**Elastic constant C13 and mean nearest-neighbour distance across crystals that contain nitrogen**

For 7 crystals that contain nitrogen, I ran PBE+D3 calculations in CP2K 2026.2 and collected the elastic constant C13 and mean nearest-neighbour distance in the table below. Unlike the other columns, the mean atomic mass comes from the formula, not from the calculations.

```
crystal,structure,C13 (GPa),mean nearest-neighbour distance (Å),mean atomic mass (u)
GaInAsN,P3m1,44,2.1558,68.4
GaAlN2,P4/mmm,166,2.0808,31.2
ZnSnN2,P-4m2,100,2.0756,53.0
Al2PN,R3m,57,2.0303,24.7
AlBSbN,P-6m2,6,2.0104,43.4
AlBAsN,P-6m2,4,1.8789,31.7
H4NF,P6_3mc,28,1.1495,6.2
```

The elastic constant C13 ranges from 4 GPa for AlBAsN up to 166 GPa for GaAlN2. There is a tendency for the mean nearest-neighbour distance to be larger where the elastic constant C13 is higher. ZnSnN2 has a higher elastic constant C13 than GaInAsN (100 GPa vs. 44 GPa), yet the mean nearest-neighbour distance of ZnSnN2 is smaller: 2.0756 Å vs. 2.1558 Å.